Results for films with (001) faces: band gap, mean nearest-neighbour distance, electron affinity and ionisation energy

Using VASP, the band gap, mean nearest-neighbour distance, electron affinity and ionisation energy of 12 films with (001) faces were calculated with PBEsol. The results are tabulated below.

```
crystal        crystal structure                     film  band gap (eV)  mean nearest-neighbour distance (Å)  electron affinity (eV)  ionisation energy (eV)
KI(001)                rock salt                   10.5 Å           3.98                                 3.48                    1.72                   5.704
LiGaO2(001)             P4_12_12                    9.6 Å           2.66                                 1.83                    3.73                   6.384
Na3PSeS3(001)                  –  14 Å, Se at the surface           2.15                                 2.37                    3.63                   5.780
ZrSiO4(001)                    –    8 Å, O at the surface           4.12                                 1.74                    3.32                   7.434
SnF2(001)               P4_12_12                    8.2 Å           3.61                                 2.09                    2.19                   5.801
CaI2(001)                   Pnnm                    6.8 Å           3.43                                 3.01                    2.40                   5.835
PbGeO3(001)                 C2/m                    6.7 Å           1.90                                 1.95                    3.93                   5.831
Pb2P2S7(001)                  C2                   14.6 Å           1.72                                 2.18                    4.13                   5.846
SiN2(001)                   Pa-3                    4.4 Å           2.90                                 1.58                    2.83                   5.725
NaPF6(001)                 Fm-3m                   11.7 Å           7.14                                 1.70                    2.21                   9.354
AgCl(001)              rock salt                    5.4 Å           1.27                                 2.66                    4.45                   5.717
LaGaO3(001)                 Pnma                    5.5 Å           2.51                                 2.02                    2.93                   5.436
```

In general, the band gap is smaller where the electron affinity is larger. Not all crystals follow this pattern. For ZrSiO4(001), the electron affinity is 3.32 eV and thus larger than the 2.40 eV of CaI2(001), while the band gap of ZrSiO4(001) (4.12 eV) is larger than that of CaI2(001) (3.43 eV). Although the electron affinity is almost equal for SnF2(001) (2.19 eV) and NaPF6(001) (2.21 eV), the band gap differs clearly, at 3.61 eV against 7.14 eV.